### Calculated refractive index and birefringence of crystals that contain chlorine

We calculated the refractive index and birefringence of 6 crystals that contain chlorine with PBE as implemented in ABINIT 10.8.3, and the table that follows reports the values obtained. The mean atomic mass is included for comparison. It follows from the formula and is not an outcome of the calculations.

```
crystal             mean atomic mass (u)  long-wavelength refractive index  birefringence, extraordinary less ordinary index
AgCl (zinc blende)                    72                              1.94                                            0.0000
CdHClO (P6_3mc)                       41                              1.87                                           -0.1232
Li2BrCl (R-3m)                        32                              1.79                                           -0.0095
NaLiBrCl (R3m)                        36                              1.70                                           -0.0088
CsKICl (R3m)                          84                              1.61                                           -0.0006
CsRbICl (P4mm)                        95                              1.57                                           -0.0128
```

In the present set, the birefringence varies without any clear dependence on the refractive index. Within the table, AgCl has the highest birefringence, at 0.0000, while CdHClO has the lowest, at -0.1232.